Consider the following 11 cobalt-doped crystals. Their distance to the site's neighbours and change in volume per atom were calculated using UPET 0.3.1 at the PET-OMat-S level, and the results are given in the table.

| crystal | crystal structure | defect | mean distance to neighbours (Å) | change in volume (%) |
|---|---|---|---|---|
| Fe | bcc | Co-doped, cell of 32 atoms | 2.45 | 0.30 |
| NbCu3S4 | P-43m | Co-doped, cell of 32 atoms | 2.34 | 0.19 |
| LaNi2P2 | I4/mmm | Co-doped, cell of 25 atoms | 2.27 | 0.15 |
| Fe6Si | R-3m | Co-doped, cell of 28 atoms | 2.44 | 0.13 |
| TaAl2Ni | I-4m2 | Co-doped, cell of 36 atoms | 2.75 | −0.17 |
| Fe3Sn | P6_3/mmc | Co-doped, cell of 24 atoms | 2.68 | −0.19 |
| AlIr | CsCl type | Co-doped, cell of 32 atoms | 2.55 | −0.82 |
| SiGe | C2/c | Co-doped, cell of 32 atoms | 2.26 | −0.85 |
| LiPd2Sn | Heusler | Co-doped, cell of 32 atoms | 2.69 | −0.95 |
| NaLi7O4 | P-43m | Co-doped, cell of 48 atoms | 2.25 | −1.04 |
| Ag8SnSe6 | Pmn2_1 | Co-doped, cell of 30 atoms | 2.43 | −1.85 |

Setting the change in volume per atom against the distance to the site's neighbours, we find no consistent pattern in these crystals. Averaged over the 3 crystals that contain iron, the change in volume per atom comes to 0.08 %, compared with −0.67 % for the rest. Looking down the change in volume per atom column, the values run from −1.85 % for Co-doped Ag8SnSe6 up to 0.30 % for Co-doped Fe.